Calculations with r2SCAN+rVV10 in VASP gave the density, Debye temperature and longitudinal speed of sound of 12 crystals that contain niobium. The table below shows the results.

| crystal | density (g/cm³) | elastic Debye temperature (K) | longitudinal speed of sound (km/s) |
|---|---|---|---|
| KNbO3 (cubic perovskite) | 4.72 | 736.27 | 8.86 |
| RbNbO3 (cubic perovskite) | 5.74 | 666.62 | 8.03 |
| NbB2 (P6/mmm) | 6.80 | 857.34 | 9.16 |
| NbO (Pm-3m) | 7.27 | 671.72 | 8.12 |
| NbC (rock salt) | 7.64 | 762.85 | 8.80 |
| NbFeSb (half-Heusler) | 8.70 | 415.02 | 5.90 |
| Hf3NbO8 (Pm-3m) | 9.98 | 530.89 | 6.69 |
| Nb3Au (Pm-3n) | 11.06 | 319.19 | 5.13 |
| Nb6AuPt (Pm-3) | 11.17 | 353.52 | 5.39 |
| Nb3Pt (Pm-3n) | 11.30 | 364.17 | 5.51 |
| NbRu3 (Cu3Au type) | 11.38 | 477.84 | 6.51 |
| NbIr3 (Cu3Au type) | 18.66 | 462.04 | 5.86 |

The table shows a tendency. The higher the Debye temperature, the higher the longitudinal speed of sound, in most cases. NbC goes against this tendency when set beside KNbO3. Its Debye temperature is higher (762.85 K against 736.27 K). Its longitudinal speed of sound is lower (8.80 km/s against 8.86 km/s). Of the crystals in the table, NbB2 has the highest longitudinal speed of sound, at 9.16 km/s. Nb3Au has the lowest, at 5.13 km/s.